Calculations with LDA in VASP 6.6.1 gave the effective electron mass and band gap for 16 crystals of space group Cm, which are tabulated below.

| crystal | electron mass (mₑ) | band gap (eV) |
|---|---|---|
| Zn5CdTeSe3S2 | 0.105 | 0.63 |
| AlIn3P4 | 0.108 | 1.16 |
| Mg2ZnCd3O6 | 0.157 | 0.60 |
| Ga2Cd3SnO8 | 0.163 | 0.55 |
| Ga2Cd3GeO8 | 0.187 | 0.53 |
| Ga2Cd3SiO8 | 0.202 | 0.77 |
| Al4Cd2Se3S5 | 0.243 | 1.73 |
| Mg2Zn3O5 | 0.248 | 1.62 |
| Li2MgSiSe3S | 0.251 | 2.41 |
| In2SiGeO7 | 0.310 | 2.63 |
| Sc3AlGaIn3N8 | 0.443 | 1.27 |
| Y3Al2In3N8 | 0.448 | 1.40 |
| Mg2TiSn3O10 | 0.466 | 2.76 |
| AlB5N6 | 0.568 | 4.41 |
| ZrSiN2O | 1.047 | 2.71 |
| La2YScO6 | 1.557 | 3.43 |

- The data showed a general tendency for the effective electron mass to be larger where the band gap was larger.
- One deviation concerned Zn5CdTeSe3S2 and Ga2Cd3GeO8. Although Zn5CdTeSe3S2 had the larger band gap, with 0.63 eV against 0.53 eV, its effective electron mass (0.105 mₑ) was smaller than that of Ga2Cd3GeO8 (0.187 mₑ).
- Among these crystals, the effective electron mass was largest for La2YScO6, with 1.557 mₑ, and smallest for Zn5CdTeSe3S2, with 0.105 mₑ.